### Maximum gap near the Fermi level, outward shift of the neighbours and maximum shift of a host atom of antimony vacancies in crystals that contain phosphorus

The table below lists the maximum gap near the Fermi level, outward shift of the neighbours and maximum shift of a host atom of 8 antimony vacancies in crystals that contain phosphorus, all calculated with PBEsol in VASP 6.6.1.

| crystal | crystal structure | defect | max. gap near the Fermi level (eV) | mean outward shift of neighbours (Å) | max. shift of a host atom (Å) |
|---|---|---|---|---|---|
| Ga3SbAsP | Imm2 | Sb vacancy, cell of 29 atoms | 0.299 | -0.522 | 0.65 |
| Ga2InSbP2 | I-4m2 | Sb vacancy, cell of 29 atoms | 0.241 | -0.488 | 0.59 |
| In4Sb3P | Pmm2 | Sb vacancy (site 2 of 2), cell of 31 atoms | 0.311 | -0.145 | 0.75 |
| Al4SbAs2P | Pmm2 | Sb vacancy, cell of 31 atoms | 0.299 | -0.277 | 0.64 |
| AlInSbP | P3m1 | Sb vacancy, cell of 35 atoms | 0.230 | -0.215 | 0.66 |
| In4SbP3 | P-43m | Sb vacancy, cell of 31 atoms | 0.500 | -0.387 | 0.39 |
| In4SbAs2P | Pmm2 | Sb vacancy, cell of 31 atoms | 0.214 | -0.281 | 0.68 |
| InB4Sb4P | I-4 | Sb vacancy, cell of 29 atoms | 0.264 | 0.005 | 2.40 |

As a rule, maximum shift of a host atom and outward shift of the neighbours rise together in this table. Not every pair fits. With a maximum shift of a host atom of 0.65 Å, the Sb vacancy in Ga3SbAsP is ahead of the Sb vacancy in In4SbP3 at 0.39 Å, but its outward shift of the neighbours of -0.522 Å is smaller than the -0.387 Å of the Sb vacancy in In4SbP3. Looking at maximum shift of a host atom alone, the Sb vacancy in InB4Sb4P leads with 2.40 Å, and the Sb vacancy in In4SbP3 trails with 0.39 Å.